## A table of lattice parameter a, Debye temperature, bulk modulus and Poisson's ratio for crystals of space group P-4m2

This table gathers 11 crystals of space group P-4m2 and gives the lattice parameter a, Debye temperature, bulk modulus and Poisson's ratio of each, as SevenNet-0+D3(BJ) predicts them in SevenNet.

| crystal | a (Å) | elastic Debye temperature (K) | bulk modulus (GPa) | Poisson's ratio |
|---|---|---|---|---|
| Ba2Sr4SnPbO2 | 5.3334 | 208 | 44.2 | 0.2975 |
| In2BiSb | 4.6825 | 130 | 38.9 | 0.3768 |
| In4BiSb3 | 4.6548 | 138 | 40.7 | 0.3764 |
| In2BiAs | 4.4638 | 124 | 41.7 | 0.3995 |
| Al4BiSb3 | 4.3773 | 201 | 52.8 | 0.3593 |
| Ga4BiSb3 | 4.3624 | 172 | 46.7 | 0.3540 |
| MgMnSe2 | 4.1545 | 193 | 45.9 | 0.3883 |
| Al2SbAs | 4.1406 | 264 | 62.5 | 0.3420 |
| Al2BiAs | 4.1276 | 203 | 58.5 | 0.3663 |
| MgMnS2 | 3.9382 | 300 | 58.6 | 0.3670 |
| Al2AsP | 3.9224 | 389 | 87.4 | 0.3354 |

- The highest bulk modulus belongs to Al2AsP (87.4 GPa) and the lowest to In2BiSb (38.9 GPa).
- Where the bulk modulus is higher, the lattice parameter a tends to be smaller.
- The trend does not hold for Ba2Sr4SnPbO2 and In4BiSb3. The bulk modulus of Ba2Sr4SnPbO2 (44.2 GPa) exceeds that of In4BiSb3 (40.7 GPa), while the lattice parameter a of Ba2Sr4SnPbO2 (5.3334 Å) is larger than the 4.6548 Å of In4BiSb3.
- The series Al4BiSb3 52.8 GPa, Ga4BiSb3 46.7 GPa, In4BiSb3 40.7 GPa changes a single element down its group, and the bulk modulus decreases throughout.
- The mean bulk modulus reaches 65.3 GPa in the 4 crystals that contain aluminium and 45.2 GPa in the remaining crystals.